**Band gaps: calculated values for crystals that contain molybdenum**

This table gives calculated values of the band gaps for 9 crystals that contain molybdenum, obtained with GLLB-SC in GPAW. The structures used here come from an earlier relaxation with PBE+D3(BJ). The mean atomic mass is obtained from the formula alone and is not an outcome of the calculations.

| crystal | structure | mean atomic mass (u) | band gap (eV) |
|---|---|---|---|
| MoGeN2F4 | Amm2 | 34.07 | 4.30 |
| W3MoSe6S2 | Pm | 98.78 | 1.29 |
| W3MoSe8 | P6_3/mmc | 106.60 | 1.28 |
| WMoTe2Se2 | Pm | 115.49 | 1.26 |
| Mo4Se3S5 | Pm | 65.08 | 1.18 |
| MoSeS | P-3m1 | 68.99 | 0.94 |
| Mo2TeSe3 | P3m1 | 92.74 | 0.94 |
| Mo4Te3S5 | Cm | 77.24 | 0.86 |
| MoTeS | P-3m1 | 85.20 | 0.16 |

No crystal in the table exceeds the band gap of MoGeN2F4, which is 4.30 eV, and none falls below that of MoTeS, which is 0.16 eV. Here the mean atomic mass and the band gap do not vary together in any recognizable way. The mean band gap is 0.89 eV for the 5 crystals that contain sulfur and 1.94 eV for all others.